# Crystals that contain boron and their calculated volume per atom, shear modulus, birefringence and effective electron mass

Using Quantum ESPRESSO 7.5 with PBEsol, the volume per atom, shear modulus, birefringence and effective electron mass were calculated for 13 crystals that contain boron, and the results are collected below.

```
crystal     structure  volume per atom (Å³)  shear modulus (GPa)  birefringence, extraordinary less ordinary index  electron mass (mₑ)
AlBN2             R3m                  8.19                141.5                                           −0.0127               0.419
BN        zinc blende                  5.87                388.2                                            0.0000               0.381
CsKB6H6         F-43m                 13.57                  5.7                                            0.0000               0.862
In3BP4          P-43m                 21.13                 40.7                                            0.0000               0.274
BP        zinc blende                 11.55                163.2                                            0.0000               0.307
AlBN2            P3m1                  8.22                143.8                                            0.0067               0.490
B12SbP            R3m                  9.45                159.0                                            0.0186               0.343
B12AsP            R3m                  8.93                179.9                                            0.0225               0.358
BAsO4             I-4                 11.61                 41.0                                            0.0256               0.687
ZrBN2Cl         I-4m2                 13.52                 34.1                                            0.0288               1.164
AlGa2BN4        P-42m                  9.59                140.0                                            0.0312               0.288
B6PN5              R3                  6.80                296.8                                            0.0510               0.408
B6Sb             R-3m                 10.21                137.8                                            0.1007               0.219
```

Among the crystals listed, B6Sb has the highest birefringence (0.1007) and AlBN2 (R3m) the lowest (-0.0127). For these crystals, birefringence and effective electron mass vary largely independently of one another.